Below are 11 point defects in crystals that contain tantalum with their change in volume per atom, density of states near the Fermi level and distance to the site's neighbours. All values were calculated with PBEsol using VASP.

```json
[
  {"crystal": "TaSiC2", "crystal structure": "P3m1", "defect": "12.5% V", "change in volume (%)": -1.51, "DOS within 0.4 eV of the Fermi level (states/eV per atom)": 0.268, "mean distance to neighbours (Å)": 1.947},
  {"crystal": "Zr2TaNbN4", "crystal structure": "Pmm2", "defect": "Bi-doped, cell of 32 atoms", "change in volume (%)": 2.95, "DOS within 0.4 eV of the Fermi level (states/eV per atom)": 0.340, "mean distance to neighbours (Å)": 2.393},
  {"crystal": "TiTa2Nb3N6", "crystal structure": "P3m1", "defect": "16.7% Cl", "change in volume (%)": 18.11, "DOS within 0.4 eV of the Fermi level (states/eV per atom)": 0.356, "mean distance to neighbours (Å)": 2.658},
  {"crystal": "TiTa2C3", "crystal structure": "P-3m1", "defect": "N-doped, cell of 24 atoms", "change in volume (%)": -0.38, "DOS within 0.4 eV of the Fermi level (states/eV per atom)": 0.328, "mean distance to neighbours (Å)": 2.202},
  {"crystal": "Ta3NbC2", "crystal structure": "P2/m", "defect": "12.5% B", "change in volume (%)": 0.62, "DOS within 0.4 eV of the Fermi level (states/eV per atom)": 0.403, "mean distance to neighbours (Å)": 2.209},
  {"crystal": "TaPt3", "crystal structure": "Pmmn", "defect": "16.7% Zn", "change in volume (%)": -0.87, "DOS within 0.4 eV of the Fermi level (states/eV per atom)": 0.450, "mean distance to neighbours (Å)": 2.776},
  {"crystal": "ZrTa3C4", "crystal structure": "Pm-3m", "defect": "Si-doped, cell of 32 atoms", "change in volume (%)": 3.05, "DOS within 0.4 eV of the Fermi level (states/eV per atom)": 0.319, "mean distance to neighbours (Å)": 2.415},
  {"crystal": "TaSi2", "crystal structure": "P6_222", "defect": "16.7% Ga", "change in volume (%)": 1.86, "DOS within 0.4 eV of the Fermi level (states/eV per atom)": 0.250, "mean distance to neighbours (Å)": 2.860},
  {"crystal": "TaNbP2", "crystal structure": "Pmm2", "defect": "W-doped, cell of 32 atoms", "change in volume (%)": -0.56, "DOS within 0.4 eV of the Fermi level (states/eV per atom)": 0.207, "mean distance to neighbours (Å)": 2.491},
  {"crystal": "TaNbC2", "crystal structure": "P4/mmm", "defect": "Ti-doped, cell of 32 atoms", "change in volume (%)": -0.55, "DOS within 0.4 eV of the Fermi level (states/eV per atom)": 0.339, "mean distance to neighbours (Å)": 2.190},
  {"crystal": "TaCo2Rh", "crystal structure": "P4/mmm", "defect": "12.5% Ni", "change in volume (%)": -0.82, "DOS within 0.4 eV of the Fermi level (states/eV per atom)": 0.943, "mean distance to neighbours (Å)": 2.570}
]
```

TaCo2Rh with 12.5% Ni has the highest density of states near the Fermi level (0.943 states/eV per atom), while W-doped TaNbP2 has the lowest density of states near the Fermi level (0.207 states/eV per atom). Sorting by density of states near the Fermi level does not bring the distance to the site's neighbours into any clear order.